Films that contain germanium compared by ionisation energy, electron affinity and band gap

For 15 films that contain germanium, we calculated the ionisation energy, electron affinity and band gap with r2SCAN in VASP, and the results are listed in the table. The crystal structures were relaxed beforehand with a different method, PBE.

```
crystal,crystal structure,film,ionisation energy (eV),electron affinity (eV),band gap (eV)
Ge6P2N4O3(110),–,"9 Å, P at the surface",5.7,5.027,0.7
GeSe2(010),Fdd2,16.1 Å,6.0,4.662,1.4
Si3GeO8(100),Cmmm,9.1 Å,8.1,4.606,3.5
Ge15As2N18(0001),–,"8 Å, As at the surface",5.8,4.604,1.2
ZnGeAs2(110),I-42d,10.2 Å,5.2,4.589,0.6
Al4GeO8(001),C2/m,22.8 Å,6.9,4.396,2.5
Si4GeC3(010),Cm,6.4 Å,5.1,4.253,0.8
SiGeO4(010),P2_12_12,9.4 Å,7.8,4.136,3.7
Ge2TeS(010),Cm,4.0 Å,5.2,3.974,1.2
GeSnSb2Te5(010),Cm,6.2 Å,4.6,3.816,0.8
Si3Ge(001),C2/m,"13.4 Å, H-capped",4.9,3.676,1.2
Si2GeSnC2(100),I-4m2,3.5 Å,3.9,3.650,0.3
Si2Ge3Sn(11-20),P3m1,"8.2 Å, H-capped",4.7,3.344,1.4
Si2GeSn(11-20),P3m1,"8.2 Å, H-capped",4.9,3.278,1.6
SrCaGe(100),Pnma,8.2 Å,2.2,2.000,0.2
```

Of all the crystals listed, Ge6P2N4O3(110) has the largest electron affinity (5.027 eV) and SrCaGe(100) the smallest (2.000 eV). In most cases, going to a crystal with a higher ionisation energy also brings a larger electron affinity. SiGeO4(010) and Ge6P2N4O3(110) run against this: SiGeO4(010) has the higher ionisation energy (7.8 eV against 5.7 eV), yet its electron affinity is smaller (4.136 eV against 5.027 eV). It helps to group the crystals. Those that contain oxygen, 4 in all, have a mean electron affinity of 4.541 eV, while the others come to 3.804 eV.